For 6 films that contain indium, we calculated the work function and density of states near the Fermi level with PBEsol in SIESTA 5.4.2, and the results are collected in the table below. The crystal structures used here had previously been relaxed with r2SCAN.

```
crystal         crystal structure    film  work function (eV)  DOS within 0.2 eV of the Fermi level (states/eV per atom)
ScIn3C3(11-20)              P-6m2   3.8 Å               3.800                                                      0.522
ScInAu2(110)              Heusler   9.5 Å               4.020                                                      0.607
LaInPt(10-10)               P-62m  13.2 Å               2.483                                                      0.772
In2Ni3Bi2(001)               C2/m   5.1 Å               4.099                                                      0.787
InPt3(311)             Cu3Au type   7.2 Å               4.861                                                      0.849
Cr2In(110)                 I4/mmm   6.4 Å               4.481                                                      1.070
```

Among the crystals listed, the largest work function is found for InPt3(311), at 4.861 eV, while LaInPt(10-10) has the smallest, at 2.483 eV. There is a clear tendency for the density of states near the Fermi level to be higher in crystals whose work function is larger. Exceptions do occur. ScIn3C3(11-20) has a larger work function than LaInPt(10-10) (3.800 eV against 2.483 eV), yet its density of states near the Fermi level is lower (0.522 states/eV per atom against 0.772 states/eV per atom).